### Distance to the site's neighbours and change in volume per atom of zirconium-doped crystals that contain selenium

Calculations with PET-OMat-S in UPET 0.3.1 give the distance to the site's neighbours and change in volume per atom of the 6 zirconium-doped crystals that contain selenium shown in the table.

```
crystal,crystal structure,defect,mean distance to neighbours (Å),change in volume (%)
TiSe,NiAs type,"Zr-doped, cell of 36 atoms",2.674,1.086
MgScSe2I,I-4m2,"Zr-doped, cell of 25 atoms",2.567,-0.095
YHSe,P-6m2,"Zr-doped, +0.5% biaxial strain in the (0001) plane, cell of 24 atoms",2.064,-1.023
PbSe,rock salt,"Zr-doped, cell of 32 atoms",2.791,-1.321
LiGdSe2,R-3m,"Zr-doped, cell of 28 atoms",2.743,-1.726
LaY3Se4,Pm-3m,"Zr-doped, cell of 32 atoms",2.799,-2.321
```

A larger distance to the site's neighbours mostly goes with a smaller change in volume per atom in this table. The trend does not hold for every pair. Zr-doped TiSe has the larger distance to the site's neighbours (2.674 Å against 2.064 Å), yet its change in volume per atom is larger than that of Zr-doped YHSe (1.086 % against -1.023 %).